# Data set on crystals of space group C2: formation energy, minimum direct gap and effective electron mass

For 14 crystals of space group C2, the formation energy, minimum direct gap and effective electron mass were computed with PBE using GPAW 26.7.0, and the results are collected in the following table.

| crystal | formation energy (eV/atom) | minimum direct gap (eV) | electron mass (mₑ) |
|---|---|---|---|
| Si3CO8 | -2.192 | 5.8 | 0.53 |
| HfSi2O6 | -2.866 | 5.3 | 0.56 |
| Al3As2PO12 | -2.126 | 4.2 | 0.65 |
| HfSi2SnO8 | -2.472 | 3.4 | 0.93 |
| HfSiSn2O8 | -2.099 | 3.1 | 0.72 |
| Al4N3F3 | -1.860 | 3.1 | 0.34 |
| Si2SnCO8 | -1.845 | 3.0 | 0.68 |
| Si3Pb2C5 | 0.485 | 2.0 | 0.31 |
| Al3BiAs2O12 | -1.763 | 1.9 | 1.23 |
| Zr3Ge3N8 | -0.631 | 1.7 | 0.75 |
| Ge3Pb2C5 | 0.834 | 1.0 | 0.11 |
| MgHg3Ge2Se8 | -0.395 | 0.6 | 0.09 |
| Ge3Sn3N8 | 0.235 | 0.5 | 0.11 |
| MgHg3Sn2Se8 | -0.424 | 0.4 | 0.07 |

When the crystals are compared in pairs, the one with the higher formation energy usually has the smaller minimum direct gap. A counterexample is Si3Pb2C5, whose formation energy (0.485 eV/atom) is higher than that of MgHg3Sn2Se8 (-0.424 eV/atom) but whose minimum direct gap (2.0 eV) is larger than the value for MgHg3Sn2Se8 (0.4 eV). The mean minimum direct gap is 3.8 eV among the 7 crystals that contain oxygen and 1.3 eV among those that do not. Some of these crystals exist only on paper, and calculations of this kind do not indicate whether the others can be made.